## The Fermi velocity, volume per atom and density of some crystals of space group P-4m2

The table lists the Fermi velocity, volume per atom and density of 9 crystals of space group P-4m2. All values were calculated with r2SCAN in VASP.

| crystal | mean Fermi velocity (×10⁵ m/s) | volume per atom (Å³) | density (g/cm³) |
|---|---|---|---|
| BSbN2 | 4.30 | 10.4 | 6.426 |
| ZnCuS2 | 3.36 | 18.4 | 4.358 |
| GaSbP2 | 5.58 | 24.8 | 4.247 |
| Al2TeC | 3.71 | 18.8 | 4.283 |
| AlSbAs2 | 5.36 | 27.7 | 4.474 |
| Ga2SbN | 6.19 | 18.9 | 6.046 |
| TaSiGe2 | 3.45 | 23.2 | 6.345 |
| GaSbAs2 | 5.68 | 27.9 | 5.088 |
| GePb3 | 7.01 | 36.8 | 7.829 |

There is a trend in the table. Crystals with a higher Fermi velocity tend to have a larger volume per atom. An exception is Ga2SbN. Its Fermi velocity is higher than that of AlSbAs2, at 6.19 ×10⁵ m/s against 5.36 ×10⁵ m/s. Its volume per atom is smaller, though, at 18.9 Å³ against 27.7 Å³. BSbN2 and TaSiGe2 do not follow the trend either. The volume per atom of BSbN2 (10.4 Å³) is smaller than the volume per atom of TaSiGe2 (23.2 Å³). This is even though the Fermi velocity of BSbN2 (4.30 ×10⁵ m/s) is higher than that of TaSiGe2 (3.45 ×10⁵ m/s). Of the crystals in the table, 3 contain gallium. On average, their Fermi velocity is 5.82 ×10⁵ m/s. For the remaining ones it is 4.53 ×10⁵ m/s.